### Calculated distance to the site's neighbours, maximum atomic spin moment, gap between filled and empty levels and change in volume per atom of point defects in crystals that contain silicon

Using r2SCAN in the unnamed plane-wave code, we obtained the distance to the site's neighbours, maximum atomic spin moment, gap between filled and empty levels and change in volume per atom of 9 point defects in crystals that contain silicon. The table shows them.

| crystal | crystal structure | defect | mean distance to neighbours (Å) | max. spin moment of an atom (μB) | gap between filled and empty levels (eV) | change in volume (%) |
|---|---|---|---|---|---|---|
| ZnCu2SiS4 | Pmn2_1 | In-doped, cell of 32 atoms | 2.6419 | 0.2 | 0.17 | 2.720 |
| SiC | P6_3mc | Mg-doped, cell of 48 atoms | 2.1024 | 0.4 | 0.17 | 1.444 |
| SrSiO3 | C2/c | In-doped, cell of 30 atoms | 2.0185 | 0.2 | 0.00 | 2.981 |
| ZnSiO3 | Imm2 | 5.56% N | 1.8072 | 0.5 | 1.26 | 0.713 |
| ZnAg2SiTe4 | I-4 | 20% Sb | 2.8752 | 0.1 | 0.14 | 1.995 |
| LiSiBO4 | I-4 | Zn-doped, cell of 35 atoms | 1.8644 | 0.1 | 0.00 | 5.752 |
| ScInSi2O7 | C2 | Mg-doped, cell of 44 atoms | 2.1389 | 0.1 | 0.00 | -0.589 |
| Si | Cmcm | Co-doped, cell of 60 atoms | 2.2776 | 1.0 | 0.30 | -0.441 |
| HfSiO4 | I4_1/amd | 25% Re | 1.8742 | 1.4 | 1.12 | 4.901 |

In most cases, a larger maximum atomic spin moment goes with a larger gap between filled and empty levels. Compare In-doped SrSiO3 with ZnAg2SiTe4 with 20% Sb. The maximum atomic spin moment of In-doped SrSiO3 is larger, at 0.2 μB against 0.1 μB. But its gap between filled and empty levels is smaller, at 0.00 eV against 0.14 eV.